Computed maximum atomic spin moment and gap between filled and empty levels of point defects in crystals that contain sulfur

Using GPAW at the LDA level, we obtain the maximum atomic spin moment and gap between filled and empty levels of 15 point defects in crystals that contain sulfur, listed in the table. Before these calculations, we relax the crystal structures with r2SCAN.

```json
[
  {"crystal": "NaAuS", "crystal structure": "P6_3/mmc", "defect": "S vacancy, cell of 23 atoms", "max. spin moment of an atom (μB)": 0.00, "gap between filled and empty levels (eV)": 0.00},
  {"crystal": "Mg4CdS5", "crystal structure": "R3m", "defect": "Mg vacancy (site 2 of 4), cell of 29 atoms", "max. spin moment of an atom (μB)": 0.23, "gap between filled and empty levels (eV)": 0.00},
  {"crystal": "SnS2", "crystal structure": "Fd-3m", "defect": "Ge-doped, cell of 24 atoms", "max. spin moment of an atom (μB)": 0.00, "gap between filled and empty levels (eV)": 0.00},
  {"crystal": "ZnCd3S4", "crystal structure": "P-43m", "defect": "Zn vacancy, cell of 31 atoms", "max. spin moment of an atom (μB)": 0.00, "gap between filled and empty levels (eV)": 0.00},
  {"crystal": "MgS", "crystal structure": "wurtzite", "defect": "Mg vacancy, cell of 35 atoms", "max. spin moment of an atom (μB)": 0.23, "gap between filled and empty levels (eV)": 0.00},
  {"crystal": "Mg5ZnS6", "crystal structure": "C2/m", "defect": "Mg-on-S antisite (next to 6 Mg), cell of 24 atoms", "max. spin moment of an atom (μB)": 0.00, "gap between filled and empty levels (eV)": 0.00},
  {"crystal": "Pb2SO5", "crystal structure": "C2/m", "defect": "25% In", "max. spin moment of an atom (μB)": 0.26, "gap between filled and empty levels (eV)": 0.00},
  {"crystal": "Cd5HgSe5S", "crystal structure": "R3", "defect": "Sb-doped, cell of 48 atoms", "max. spin moment of an atom (μB)": 0.18, "gap between filled and empty levels (eV)": 0.00},
  {"crystal": "Na6AsPS8", "crystal structure": "P-4", "defect": "As-on-S antisite (next to 1 P), cell of 32 atoms", "max. spin moment of an atom (μB)": 0.25, "gap between filled and empty levels (eV)": 0.01},
  {"crystal": "AgGaS2", "crystal structure": "I-42d", "defect": "Fe-doped, cell of 32 atoms", "max. spin moment of an atom (μB)": 3.30, "gap between filled and empty levels (eV)": 0.14},
  {"crystal": "AlPS4", "crystal structure": "I-4", "defect": "Al-on-P antisite, cell of 30 atoms", "max. spin moment of an atom (μB)": 0.21, "gap between filled and empty levels (eV)": 0.16},
  {"crystal": "Mg2SeS", "crystal structure": "R3m", "defect": "Sb-doped, cell of 28 atoms", "max. spin moment of an atom (μB)": 0.24, "gap between filled and empty levels (eV)": 0.22},
  {"crystal": "NbS2I2", "crystal structure": "–", "defect": "8.33% Te, sheet", "max. spin moment of an atom (μB)": 0.25, "gap between filled and empty levels (eV)": 0.23},
  {"crystal": "MnS", "crystal structure": "R-3m", "defect": "H interstitial, cell of 29 atoms", "max. spin moment of an atom (μB)": 3.98, "gap between filled and empty levels (eV)": 0.29},
  {"crystal": "SiS2", "crystal structure": "I-42d", "defect": "Li-doped, cell of 24 atoms", "max. spin moment of an atom (μB)": 0.26, "gap between filled and empty levels (eV)": 0.38}
]
```

The table shows a tendency for the maximum atomic spin moment to increase with the gap between filled and empty levels. A case that does not fit is the comparison of the Al-on-P antisite in AlPS4 (gap between filled and empty levels 0.16 eV, maximum atomic spin moment 0.21 μB) with Pb2SO5 with 25% In (gap between filled and empty levels 0.00 eV, maximum atomic spin moment 0.26 μB), where the larger gap between filled and empty levels is accompanied by a smaller maximum atomic spin moment.